**Computed mean nearest-neighbour distance and density of crystals that contain selenium**

The table lists the mean nearest-neighbour distance and density of 9 crystals that contain selenium, calculated with PBEsol+SOC in VASP. The column for mean atomic mass reflects only the formula of each crystal, not any calculated property.

| crystal | mean nearest-neighbour distance (Å) | density (g/cm³) | mean atomic mass (u) |
|---|---|---|---|
| Mg4As2Se (P-6m2) | 2.54 | 2.9 | 47 |
| ZnSe (zinc blende) | 2.44 | 5.3 | 72 |
| AlAgSe2 (P6_3/mmc) | 2.47 | 5.3 | 73 |
| GeSe (rock salt) | 2.78 | 5.8 | 76 |
| TeSe (P4/mmm) | 2.97 | 6.5 | 103 |
| HfSe2 (P4_2/nmc) | 2.65 | 8.1 | 112 |
| HfSe (WC type) | 2.69 | 11.4 | 129 |
| CdHgTeSe (Pmm2) | 2.70 | 6.9 | 130 |
| Pb2SeS (P4/mmm) | 2.99 | 8.1 | 131 |

A larger mean nearest-neighbour distance tends to go with a higher mean atomic mass, although not in every case. GeSe has a larger mean nearest-neighbour distance than HfSe2 (2.78 Å against 2.65 Å), yet its mean atomic mass is lower, at 76 u against 112 u. TeSe is a further exception when compared with HfSe. Its mean nearest-neighbour distance is larger, 2.97 Å versus 2.69 Å, but its mean atomic mass is lower, 103 u versus 129 u. Of all entries, the largest mean nearest-neighbour distance belongs to Pb2SeS (2.99 Å) and the smallest mean nearest-neighbour distance to ZnSe (2.44 Å).